Here are 8 point defects in crystals that contain cadmium, and for each one we've got the change in volume per atom and distance to the site's neighbours, computed with PET-OMat-S+D3(BJ) using UPET.

| crystal | crystal structure | defect | change in volume (%) | mean distance to neighbours (Å) |
|---|---|---|---|---|
| CdHgS2 | P3m1 | 5.56% Br | 1.63 | 2.89 |
| Zn2Cd2HgS5 | R3m | 6.67% Bi | 3.45 | 2.66 |
| CdGeP2 | I-42d | Bi-doped, cell of 40 atoms | 2.30 | 2.64 |
| MgCdSn2O6 | R3 | Sb-doped, cell of 40 atoms | 0.85 | 2.33 |
| ZnCd3S4 | P-43m | Al-doped, cell of 32 atoms | -0.09 | 2.28 |
| Zn3CdO4 | P3m1 | 6.25% N | -0.01 | 1.96 |
| Mg2ZnCdO4 | Pmm2 | B-doped, cell of 32 atoms | 0.59 | 1.89 |
| Cr2CdO4 | spinel | Al-doped, cell of 28 atoms | -3.62 | 1.85 |

There's a general trend here: the larger the change in volume per atom, the larger the distance to the site's neighbours, more or less. One exception is B-doped Mg2ZnCdO4 against Al-doped ZnCd3S4: B-doped Mg2ZnCdO4 has the larger change in volume per atom (0.59 % versus -0.09 %), but its distance to the site's neighbours is smaller, 1.89 Å versus 2.28 Å. If you split off the 4 crystals that contain oxygen, their average change in volume per atom is -0.55 %, compared with 1.82 % for the others. The largest change in volume per atom in the table belongs to Zn2Cd2HgS5 with 6.67% Bi, at 3.45 %, and the smallest to Al-doped Cr2CdO4, at -3.62 %.